We calculate the work function, density of states near the Fermi level and mean nearest-neighbour distance of 15 films that contain tungsten with PBEsol, running Quantum ESPRESSO, and collect the results in this table.

| crystal | crystal structure | film | work function (eV) | DOS within 0.2 eV of the Fermi level (states/eV per atom) | mean nearest-neighbour distance (Å) |
|---|---|---|---|---|---|
| IrWO4(010) | Cmmm | 10.0 Å | 4.78 | 0.42 | 1.9575 |
| NbWO4(100) | – | 10 Å, O at the surface | 4.63 | 0.45 | 1.9584 |
| WMoN(11-20) | R3m | 5.7 Å | 4.20 | 0.69 | 2.0095 |
| CoWP(010) | Pnma | 3.7 Å | 4.64 | 0.97 | 2.2727 |
| TiWGe(10-10) | P-62m | 18.2 Å | 4.37 | 0.79 | 2.5547 |
| NbWSi4(001) | – | 12 Å, Si at the surface | 4.32 | 0.44 | 2.5549 |
| AlRu2W(110) | Heusler | 6.4 Å | 4.82 | 0.57 | 2.5637 |
| WSiGe(100) | I4mm | 6.5 Å | 4.91 | 0.73 | 2.5742 |
| WMo(100) | Cmmm | 7.9 Å | 4.17 | 1.28 | 2.6382 |
| IrW(100) | – | 11 Å, Ir at the surface | 5.12 | 0.71 | 2.6554 |
| WMo2(010) | Fmmm | 6.7 Å | 4.86 | 0.90 | 2.6558 |
| NbW3Mo(100) | – | 13 Å, Nb at the surface | 3.72 | 0.69 | 2.6641 |
| TiW2(001) | Fmmm | 13.3 Å | 5.12 | 1.02 | 2.6664 |
| NbW(100) | Cmmm | 9.6 Å | 3.97 | 1.25 | 2.6932 |
| TaNbW2(010) | – | 9 Å, Nb at the surface | 4.74 | 0.77 | 2.7166 |

In these data, the mean nearest-neighbour distance does not follow the work function in any clear way. The work function hardly separates IrWO4(010) (4.78 eV) from TaNbW2(010) (4.74 eV), yet their mean nearest-neighbour distances differ clearly, at 1.9575 Å and 2.7166 Å. The mean work function is 4.24 eV among the 4 crystals that contain molybdenum and 4.67 eV among the others.